Calculations with PBEsol in the unnamed plane-wave code were carried out for 11 crystals of space group P-3m1. The resulting band gaps are summarized in the table. The column of mean atomic masses is given by the formula of each crystal rather than by the calculations.

```
crystal   band gap (eV)  mean atomic mass (u)
Al3Pt2              0.0                 94.22
SrCd2As2            0.2                 92.46
MoSe2               1.0                 84.63
La2SeO2             2.4                 77.76
Cd3N2               0.0                 73.05
Al3Pd2              0.0                 58.76
CaCu2S2             1.2                 46.26
Al3Ni2              0.0                 39.67
Ca2H3Br             1.4                 27.18
Na                  0.0                 22.99
MgO2H2              4.4                 11.66
```

A mean band gap of 0.0 eV is obtained for the 3 crystals that contain aluminium, and one of 1.3 eV for the rest. For the crystals considered here, mean atomic mass and band gap vary largely independently of each other.